**Effective electron mass, effective hole mass and band gap for crystals that contain germanium**

Calculations with mBJ in VASP provided the effective electron mass, effective hole mass and band gap for the 11 crystals that contain germanium in the following table. With PBEsol, the crystal structures had been relaxed prior to the calculations reported here. The column of mean atomic mass derives from the chemical formula rather than from the calculations.

```
crystal     structure  electron mass (mₑ)  hole mass (mₑ)  band gap (eV)  mean atomic mass (u)
GePbSeS           R3m               0.180             0.1          0.537                  97.7
Ge2As2O        Cmc2_1               0.329             0.5          1.037                  62.2
HfGe5N8          R-3m               0.217             0.6          2.110                  46.7
MgGeO2           R-3m               0.592             0.7          1.644                  32.2
MgGeN2           R-3m               0.447             0.7          3.747                  31.2
K3LiGe4          Pnma               0.986             1.6          1.849                  51.8
TiGe3O8          C2/m               1.652             1.7          3.177                  32.8
Cd4SiGeO8        P3m1               0.387             1.8          3.361                  48.5
SiGeSn2O8        Pmmm               0.315             2.1          2.894                  38.8
SiGePb2O8        Cmm2               0.190             2.5          0.823                  53.6
HfSiGeSnO8      I-4m2               0.491             2.9          4.612                  43.8
```

There is a tendency for the mean atomic mass to be lower where the band gap is larger. This does not hold for Cd4SiGeO8 and MgGeO2. The band gap of Cd4SiGeO8 is larger (3.361 eV against 1.644 eV), while its mean atomic mass is higher (48.5 u against 32.2 u). Among these crystals, the largest band gap belongs to HfSiGeSnO8, at 4.612 eV, and the smallest to GePbSeS, at 0.537 eV.